**Point defects in crystals that contain nitrogen compared by substitution energy and change in volume per atom**

Here we compare 8 point defects in crystals that contain nitrogen by their substitution energy and change in volume per atom. The values are not measured but calculated, with LDA in CP2K.

| crystal | crystal structure | defect | substitution energy (eV) | change in volume (%) |
|---|---|---|---|---|
| GaN | Cmc2_1 | Al-doped, +1.2% biaxial strain in the (11-20) plane, cell of 32 atoms | -1.9 | -0.30 |
| Sc5AlN6 | P2/m | O-doped, cell of 24 atoms | -3.0 | -0.39 |
| Al5InN6 | Cm | B-doped, cell of 24 atoms | 2.9 | -3.59 |
| Al3AsPN | Imm2 | Ge-doped, cell of 30 atoms | 1.5 | 0.22 |
| Ge3N4 | Fd-3m | S-doped, cell of 28 atoms | 3.0 | 4.96 |
| Ga3P2N | P3m1 | C-doped, cell of 24 atoms | 2.2 | -0.34 |
| ScAlGa2N4 | P-42m | Y-doped, cell of 32 atoms | 1.1 | 1.62 |
| InN | wurtzite | As-doped, cell of 48 atoms | 1.8 | -0.57 |

In this table, substitution energy and change in volume per atom show no clear relation to each other. The largest change in volume per atom in the table belongs to S-doped Ge3N4, at 4.96 %, and the smallest to B-doped Al5InN6, at -3.59 %.

These are neutral defects, and the energies quoted assume that atoms are exchanged with the pure elements.